The table below lists effective electron mass, energy above the bulk and layer spacing for 11 sheets that contain sulfur. All values were calculated with rev-vdW-DF2 in VASP.

```
crystal       form  electron mass (mₑ)  energy above the bulk (J/m²)  layer spacing (Å)
Sn4SeS3   2 layers                0.18                         0.512            11.3822
W2TeSe2S  2 layers                0.49                         0.394             6.7179
WS2       5 layers                0.56                         0.389             6.2150
MoS2      3 layers                0.68                         0.382             6.1915
W4Se7S    2 layers                0.64                         0.366             6.5280
ZrS2      5 layers                0.51                         0.348             5.8208
Zr2Se3S   2 layers                0.40                         0.334             6.0890
SnSeS     2 layers                0.34                         0.304             5.9851
ZnSnS2    2 layers                0.56                         0.289             7.7720
GaInS2    3 layers                0.21                         0.278             7.9720
SnPS3     2 layers                0.73                         0.259             6.4081
```

In this table the effective electron mass and the energy above the bulk show no clear relation. Sn4SeS3 has the highest energy above the bulk in the table, at 0.512 J/m². SnPS3 has the lowest, at 0.259 J/m².